## Maximum gap near the Fermi level and maximum atomic spin moment of point defects in crystals that contain nitrogen

For 15 point defects in crystals that contain nitrogen, maximum gap near the Fermi level and maximum atomic spin moment were calculated with PBEsol using CP2K 2026.2 and are tabulated below. All calculations used structures relaxed earlier with r2SCAN.

```
crystal      crystal structure                                      defect  max. gap near the Fermi level (eV)  max. spin moment of an atom (μB)
AgCNO                      R3m            H interstitial, cell of 33 atoms                               1.496                             0.520
Si3N4                    I-43d                   C-doped, cell of 28 atoms                               2.330                             0.756
LiH2N                      I-4                                     12.5% C                               1.457                             0.981
Al6PN5                      Cm  Al vacancy (site 2 of 6), cell of 35 atoms                               1.046                             0.646
ScAl2N3                 P6_3mc           Sc interstitial, cell of 49 atoms                               1.588                             0.509
MgCN2                     R-3m                  In-doped, cell of 64 atoms                               2.159                             0.585
AlN                   wurtzite                  Cd-doped, cell of 72 atoms                               3.667                             0.220
Si5GeN8                     Cc  Si vacancy (site 4 of 5), cell of 27 atoms                               2.711                             0.913
Ca3LiMgB3N6               R-3m                   O-doped, cell of 28 atoms                               1.100                             0.455
InAlN2                     R3m                In vacancy, cell of 27 atoms                               0.482                             0.782
Ta3N5                     Cmcm                  Re-doped, cell of 48 atoms                               0.748                             1.204
SiGe4SnN8                  I-4                  In-doped, cell of 28 atoms                               1.131                             0.471
LiSi2N3                 Cmc2_1            H interstitial, cell of 37 atoms                               3.217                             0.550
Si3Ge3N8                    Cc   N vacancy (site 6 of 8), cell of 27 atoms                               1.694                             0.398
Si3GeSn2N8                  Pm                  Sb-doped, cell of 28 atoms                               1.040                             0.406
```

Maximum atomic spin moment and maximum gap near the Fermi level show no clear relation in this table.